Table of crystals that contain chromium with their maximum zone-centre phonon frequency without LO shift, minimum optical phonon frequency and maximum atomic spin moment

For 6 crystals that contain chromium, the table gives maximum zone-centre phonon frequency without LO shift, minimum optical phonon frequency and maximum atomic spin moment. Everything in it was computed with r2SCAN+rVV10 in the unnamed code.

| crystal | structure | max. phonon at Γ, no LO shift (cm⁻¹) | min. optical phonon at Γ (cm⁻¹) | max. spin moment of an atom (μB) |
|---|---|---|---|---|
| CrI3 | R-3 | 253 | 55 | 3.067 |
| CrBr2 | C2/m | 272 | 71 | 3.553 |
| CrBr3 | R-3 | 305 | 74 | 2.846 |
| CrSBr | Pmmn | 361 | 71 | 2.778 |
| CrCl3 | R-3 | 376 | 119 | 2.700 |
| CrF2 | P2_1/c | 522 | 46 | 3.088 |

Of all the crystals listed, CrBr2 has the largest maximum atomic spin moment and CrCl3 the smallest maximum atomic spin moment: 3.553 μB and 2.700 μB, respectively. There is a general tendency for the minimum optical phonon frequency to be lower where the maximum atomic spin moment is larger, with some exceptions. It doesn't hold for CrBr2 and CrI3. With 3.553 μB against 3.067 μB, CrBr2 has the larger maximum atomic spin moment of the two, yet its minimum optical phonon frequency (71 cm⁻¹) is higher than that of CrI3 (55 cm⁻¹). Look at CrCl3 2.700 μB, CrBr3 2.846 μB, CrI3 3.067 μB: one element changes down a group, and the maximum atomic spin moment increases every time.